## Calculated density and volume per atom for crystals of space group Pmm2 that contain arsenic

The values of density and volume per atom below were calculated, not measured. They cover 15 crystals of space group Pmm2 that contain arsenic and were obtained with AM05 in SIESTA. The formula of each crystal fixes its mean atomic mass. The calculations play no part in it.

```
crystal      mean atomic mass (u)  density (g/cm³)  volume per atom (Å³)
Al4As3P                        45              3.4                  22.5
Ga4As3P                        67              4.9                  22.4
GaInAsP                        73              4.9                  24.4
GaIn3AsP3                      73              4.8                  25.2
InBSbAs                        81              5.8                  23.2
AlIn3As4                       84              5.1                  27.1
TaNb3As2P2                     84              8.5                  16.4
AlInSbAs                       85              4.8                  29.0
In4As3P                        89              5.3                  28.0
GaTlAsP                        95              6.2                  25.4
GaInSbAs                       95              5.4                  29.1
AlIn3Sb2As2                    96              5.2                  30.3
NaScBi2As2                    106              6.9                  25.5
GaIn3Sb3As                    107              5.5                  32.2
GaIn3Bi3As                    140              6.7                  34.6
```

Crystals with a higher mean atomic mass mostly have a larger volume per atom as well. One exception involves TaNb3As2P2 and GaInAsP. Of the two, TaNb3As2P2 has the higher mean atomic mass, 84 u to 73 u. Its volume per atom, at 16.4 Å³, is smaller than the 24.4 Å³ of GaInAsP. GaIn3Bi3As has the largest volume per atom in the table, at 34.6 Å³. TaNb3As2P2 has the smallest, at 16.4 Å³. In the series Al4As3P 22.5 Å³, Ga4As3P 22.4 Å³, In4As3P 28.0 Å³, one element moves down a group. The volume per atom does not change in one direction throughout. Calculations of this kind do not show whether all of these crystals can be made. Some exist only on paper.